A computational survey of substitution energy and density of states near the Fermi level in point defects in crystals that contain titanium

The following table summarizes calculated substitution energy and density of states near the Fermi level for 9 point defects in crystals that contain titanium. The calculations employed PBE as implemented in VASP.

\begin{tabular}{lrrrr}
\hline
crystal & crystal structure & defect & substitution energy (eV) & DOS within 0.4 eV of the Fermi level (states/eV per atom) \\
\hline
HfTi2CN2 & P3m1 & Na-doped, cell of 24 atoms & 3.972 & 0.3 \\
TiIrO4 & Pmmm & N-doped, cell of 24 atoms & 3.677 & 0.3 \\
TiGa5Co & P4/mmm & W-doped, cell of 28 atoms & 2.786 & 0.5 \\
Ti3Ir & Pm-3n & Pd-doped, cell of 32 atoms & 0.922 & 1.3 \\
TiTaAlC & P-3m1 & Zn-doped, cell of 32 atoms & 0.665 & 0.3 \\
Ti3WC4 & R-3m & Hf-doped, cell of 32 atoms & 0.139 & 0.3 \\
TiNiSi2 & Pmmm & Zn-doped, cell of 32 atoms & 0.014 & 0.5 \\
HfTiSi4 & C2/m & Sc-doped, cell of 36 atoms & -0.096 & 0.3 \\
TiTaAl4 & Amm2 & Nb-doped, cell of 36 atoms & -0.352 & 0.4 \\
\hline
\end{tabular}

Among the crystals considered, Na-doped HfTi2CN2 has the highest substitution energy (3.972 eV), while Nb-doped TiTaAl4 has the lowest (-0.352 eV). No consistent trend connects the density of states near the Fermi level with the substitution energy in the present data. All defects are neutral, and their energies refer to the exchange of atoms with the pure elements.